### Table of crystals of three elements: minimum direct gap, effective electron mass, mean nearest-neighbour distance and density

Calculated minimum direct gap, effective electron mass, mean nearest-neighbour distance and density are given for 16 crystals of three elements. The calculations were done with r2SCAN in VASP 6.6.1.

| crystal | minimum direct gap (eV) | electron mass (mₑ) | mean nearest-neighbour distance (Å) | density (g/cm³) |
|---|---|---|---|---|
| Li2SiTe3 (Imm2) | 0.5 | 0.320 | 2.5739 | 3.98 |
| NaTlSe2 (R-3m) | 0.6 | 0.330 | 2.9010 | 6.30 |
| In2HgTe4 (I-4) | 0.9 | 0.101 | 2.8247 | 6.15 |
| Y2CdSe4 (spinel) | 1.1 | 0.201 | 2.7264 | 4.98 |
| GaIn3S6 (R3) | 1.1 | 0.100 | 2.5014 | 4.75 |
| ZnCdSe2 (P-4m2) | 1.3 | 0.108 | 2.5152 | 5.43 |
| Ag3SI (R3) | 1.4 | 0.193 | 2.6394 | 6.80 |
| GaInS2 (R3m) | 1.5 | 0.263 | 2.5566 | 4.74 |
| Zn2SnO4 (Imma) | 1.5 | 0.240 | 2.0200 | 6.38 |
| CaAl2C2 (P-3m1) | 2.2 | 0.391 | 2.1823 | 3.02 |
| Si2SnN4 (Imma) | 2.3 | 0.368 | 1.8629 | 5.55 |
| Al4AsP3 (R3m) | 2.6 | 0.322 | 2.3779 | 2.72 |
| LuNbO4 (Cmmm) | 2.8 | 0.889 | 2.0158 | 7.16 |
| GeSnO4 (P321) | 2.9 | 0.438 | 1.8153 | 3.45 |
| Sr3P2O8 (R-3m) | 6.6 | 0.456 | 1.7583 | 4.52 |
| KCaF3 (cubic perovskite) | 7.2 | 0.563 | 2.3934 | 2.62 |

On the whole, the mean nearest-neighbour distance is smaller in crystals whose minimum direct gap is larger. The trend is not without exceptions. One exception is KCaF3 compared with Si2SnN4: KCaF3 has the larger minimum direct gap of the two (7.2 eV against 2.3 eV), yet its mean nearest-neighbour distance is larger (2.3934 Å against 1.8629 Å). The mean nearest-neighbour distance ranges from 1.7583 Å for Sr3P2O8 to 2.9010 Å for NaTlSe2.